The table below lists the shortest interatomic distance, volume per atom and c/a ratio of 11 crystals that contain carbon, calculated with PBEsol in the unnamed plane-wave code.

<table>
<tr><th>crystal</th><th>shortest distance (Å)</th><th>volume per atom (Å³)</th><th>c/a</th></tr>
<tr><td>Ti3GeC2 (P6_3/mmc)</td><td>2.074</td><td>12.00</td><td>5.775</td></tr>
<tr><td>Nb2InC (P6_3/mmc)</td><td>2.174</td><td>15.48</td><td>4.537</td></tr>
<tr><td>Ti2AlC (P6_3/mmc)</td><td>2.090</td><td>13.62</td><td>4.490</td></tr>
<tr><td>Nb2AlC (P6_3/mmc)</td><td>2.168</td><td>14.34</td><td>4.477</td></tr>
<tr><td>Nb2GaC (P6_3/mmc)</td><td>2.168</td><td>14.19</td><td>4.324</td></tr>
<tr><td>Cr2GeC (P6_3/mmc)</td><td>1.959</td><td>10.82</td><td>4.103</td></tr>
<tr><td>V2AsC (P6_3/mmc)</td><td>2.051</td><td>11.52</td><td>3.680</td></tr>
<tr><td>Re2C (P6_3/mmc)</td><td>2.148</td><td>11.39</td><td>3.468</td></tr>
<tr><td>SiC (wurtzite)</td><td>1.883</td><td>10.34</td><td>1.641</td></tr>
<tr><td>Ta2C (P-3m1)</td><td>2.178</td><td>13.61</td><td>1.590</td></tr>
<tr><td>W2C (P-31m)</td><td>2.088</td><td>12.33</td><td>0.911</td></tr>
</table>

- For most of the crystals, a larger volume per atom goes together with a larger shortest interatomic distance.
- One departure from the trend involves Nb2AlC and Ta2C: Nb2AlC has the larger volume per atom of the two (14.34 Å³ versus 13.61 Å³) but the smaller shortest interatomic distance (2.168 Å versus 2.178 Å).
- Replacing one element by the next member of its group does not shift the volume per atom in a single direction: Nb2AlC 14.34 Å³, Nb2GaC 14.19 Å³, Nb2InC 15.48 Å³.
- Separating the 3 crystals that contain niobium from the others gives mean values of the volume per atom of 14.67 Å³ and 11.95 Å³, respectively.
- The volume per atom ranges from 10.34 Å³ for SiC to 15.48 Å³ for Nb2InC.